This table covers 9 point defects in crystals that contain antimony. It shows distance to the site's neighbours and maximum gap near the Fermi level. These were computed with PBE, using the unnamed plane-wave code.

```
crystal	crystal structure	defect	mean distance to neighbours (Å)	max. gap near the Fermi level (eV)
CaSb2O6	P-31m	As-doped, cell of 72 atoms	1.8857	2.7
Ba2LaSbO6	R-3	P-doped, cell of 40 atoms	2.3822	2.0
PbSbClO2	Cmcm	Cu-doped, cell of 30 atoms	1.9756	1.2
Ag3SbS3	R3c	As-doped, cell of 42 atoms	2.3137	1.0
SrLiSbS3	P2_1/c	Cd-doped, cell of 24 atoms	2.6605	0.9
Al4SbAs2P	P-42m	Te-doped, cell of 32 atoms	2.7470	0.7
Sb2Te3	–	16.7% As, sheet	2.9952	0.6
Bi2Sb2As2Te7Se2	–	I-doped, sheet, cell of 30 atoms	3.3247	0.4
Al2GaInSb4	P-4m2	12.5% Ge	2.5977	0.2
```

The largest maximum gap near the Fermi level in the table belongs to As-doped CaSb2O6. The smallest belongs to Al2GaInSb4 with 12.5% Ge. Crystals with a larger maximum gap near the Fermi level mostly have a smaller distance to the site's neighbours. Te-doped Al4SbAs2P and Al2GaInSb4 with 12.5% Ge are one exception. The maximum gap near the Fermi level of Te-doped Al4SbAs2P is larger (0.7 eV against 0.2 eV). But its distance to the site's neighbours is larger (2.7470 Å against 2.5977 Å). 3 crystals here contain oxygen. Their mean maximum gap near the Fermi level is 2.0 eV. For the others, it is 0.6 eV.